We calculated elastic constant C11, elastic constant C44, elastic constant C13 and mean nearest-neighbour distance for 14 crystals of space group P-6m2 with PET-OMAD-S in UPET 0.3.1, and the results are collected in the table below.

| crystal | C11 (GPa) | C44 (GPa) | C13 (GPa) | mean nearest-neighbour distance (Å) |
|---|---|---|---|---|
| Pt6RhIr | 438.1 | 33.08 | 207.1 | 2.706 |
| TiMo3N4 | 553.0 | 213.70 | 181.3 | 2.125 |
| Ta3VN4 | 577.0 | 188.16 | 152.6 | 2.166 |
| Sc2CuGeN4 | 170.4 | 50.42 | 135.4 | 2.005 |
| HfTaCu2 | 152.2 | 38.23 | 100.5 | 2.767 |
| Al3InAg4 | 109.3 | 24.51 | 86.4 | 2.796 |
| Al3Cu3Ir2 | 250.5 | 22.35 | 80.6 | 2.445 |
| Ti6InPb | 4.6 | 12.26 | 75.0 | 2.887 |
| La2CdPtGe2 | 160.5 | 36.48 | 51.2 | 2.766 |
| La2Sc2Si3 | 62.7 | 0.70 | 42.3 | 2.676 |
| Sn2SbBr | 43.1 | 15.98 | 33.2 | 3.096 |
| Cd4P2Se | 88.7 | 3.22 | 21.5 | 2.497 |
| BaLiAs | 69.2 | 15.98 | 17.2 | 2.874 |
| Li6GaCu | 35.1 | 9.30 | 9.5 | 2.687 |

Sorting by elastic constant C44 mostly sorts by elastic constant C11 as well: crystals with a higher elastic constant C44 generally show a higher elastic constant C11. Compare HfTaCu2 with Al3Cu3Ir2: HfTaCu2 has the higher elastic constant C44, 38.23 GPa against 22.35 GPa, and still its elastic constant C11 is lower, 152.2 GPa against 250.5 GPa. A further case is Ti6InPb. With 12.26 GPa, it has the higher elastic constant C44 compared with 0.70 GPa for La2Sc2Si3, yet its elastic constant C11 of 4.6 GPa is lower than the 62.7 GPa found for La2Sc2Si3. The 3 crystals that contain nitrogen have a mean elastic constant C11 of 433.5 GPa, against 128.5 GPa for the rest.